The table lists 15 films with (101) faces with their electron affinity, minimum direct gap and ionisation energy, all calculated with HSE06@PBE in GPAW. All structures used here come from an earlier relaxation with PBEsol.

<table>
<tr><th>crystal</th><th>crystal structure</th><th>film</th><th>electron affinity (eV)</th><th>minimum direct gap (eV)</th><th>ionisation energy (eV)</th></tr>
<tr><td>KAlTe2(101)</td><td>I4/mcm</td><td>8.0 Å</td><td>2.442</td><td>2.9</td><td>5.19</td></tr>
<tr><td>Zr5S2O8(101)</td><td>–</td><td>15 Å, S at the surface</td><td>4.165</td><td>3.5</td><td>7.71</td></tr>
<tr><td>InTlSe2(101)</td><td>I4/mcm</td><td>7.8 Å</td><td>3.407</td><td>2.2</td><td>5.33</td></tr>
<tr><td>GeO2(101)</td><td>rutile</td><td>7.3 Å</td><td>5.181</td><td>3.5</td><td>8.72</td></tr>
<tr><td>ZnGa2TeS3(101)</td><td>–</td><td>9 Å, Te at the surface</td><td>3.575</td><td>2.4</td><td>5.98</td></tr>
<tr><td>ZrSiO4(101)</td><td>I4_1/a</td><td>12.9 Å</td><td>1.527</td><td>5.8</td><td>7.17</td></tr>
<tr><td>Bi2SeO2(101)</td><td>I4/mmm</td><td>3.7 Å</td><td>3.173</td><td>2.8</td><td>5.61</td></tr>
<tr><td>HfGeO4(101)</td><td>I4_1/a</td><td>8.8 Å</td><td>2.411</td><td>5.2</td><td>7.53</td></tr>
<tr><td>In2CdSe4(101)</td><td>I-42m</td><td>5.2 Å</td><td>4.590</td><td>2.4</td><td>6.75</td></tr>
<tr><td>Pt3SeS2(101)</td><td>–</td><td>9 Å, Se at the surface</td><td>4.848</td><td>1.0</td><td>5.79</td></tr>
<tr><td>PtS(101)</td><td>–</td><td>9 Å, S at the surface</td><td>4.929</td><td>1.4</td><td>6.15</td></tr>
<tr><td>NaGaTe2(101)</td><td>I4/mcm</td><td>7.8 Å</td><td>3.632</td><td>1.9</td><td>5.37</td></tr>
<tr><td>NaMgAs(101)</td><td>P4/nmm</td><td>11.2 Å</td><td>4.147</td><td>1.1</td><td>5.21</td></tr>
<tr><td>SiO2(101)</td><td>rutile</td><td>11.3 Å</td><td>2.616</td><td>5.8</td><td>8.39</td></tr>
<tr><td>BaSrCl4(101)</td><td>P4/mmm</td><td>8.2 Å</td><td>1.551</td><td>6.5</td><td>8.06</td></tr>
</table>

Of the crystals in the table, BaSrCl4(101) has the largest minimum direct gap, 6.5 eV, and Pt3SeS2(101) the smallest, 1.0 eV. In most cases a crystal whose ionisation energy is higher than another's also has a minimum direct gap that is larger. One case against the tendency: PtS(101) has an ionisation energy of 6.15 eV and KAlTe2(101) one of 5.19 eV, but the minimum direct gap of PtS(101) (1.4 eV) is smaller than that of KAlTe2(101) (2.9 eV). Taking only the 6 crystals that contain oxygen, the mean minimum direct gap comes to 4.4 eV, against 2.4 eV for the remaining ones.